We calculated the density, effective hole mass and volume per atom of 7 crystals of space group P3m1 that contain sulfur with r2SCAN+D4 as implemented in VASP 6.6.1, and the table that follows reports the values obtained. The mean atomic mass listed for each crystal follows from its formula alone and does not come from the calculations.

```json
[
  {"crystal": "In4TeSeS2", "density (g/cm³)": 5.11, "hole mass (mₑ)": 0.321, "mean atomic mass (u)": 91.2, "volume per atom (Å³)": 29.7},
  {"crystal": "In4Se3S", "density (g/cm³)": 5.20, "hole mass (mₑ)": 0.266, "mean atomic mass (u)": 91.0, "volume per atom (Å³)": 29.1},
  {"crystal": "Al4TeSeS2", "density (g/cm³)": 3.16, "hole mass (mₑ)": 0.312, "mean atomic mass (u)": 47.3, "volume per atom (Å³)": 24.9},
  {"crystal": "Ga4TeSeS2", "density (g/cm³)": 4.66, "hole mass (mₑ)": 0.268, "mean atomic mass (u)": 68.7, "volume per atom (Å³)": 24.5},
  {"crystal": "Al4Se3S", "density (g/cm³)": 3.22, "hole mass (mₑ)": 0.571, "mean atomic mass (u)": 47.1, "volume per atom (Å³)": 24.3},
  {"crystal": "Si4Se7S", "density (g/cm³)": 4.52, "hole mass (mₑ)": 0.401, "mean atomic mass (u)": 58.1, "volume per atom (Å³)": 21.3},
  {"crystal": "MgZn3S4", "density (g/cm³)": 3.60, "hole mass (mₑ)": 0.539, "mean atomic mass (u)": 43.6, "volume per atom (Å³)": 20.1}
]
```

- As a rule, though not without exceptions, the crystals with a larger volume per atom are also those with a higher mean atomic mass.
- An exception to the trend appears when Al4TeSeS2 is compared with Ga4TeSeS2. The volume per atom of Al4TeSeS2, 24.9 Å³, is larger than that of Ga4TeSeS2, 24.5 Å³, and still its mean atomic mass is lower, 47.3 u against 68.7 u.
- Within the table, In4TeSeS2 has the largest volume per atom, at 29.7 Å³, while MgZn3S4 has the smallest, at 20.1 Å³.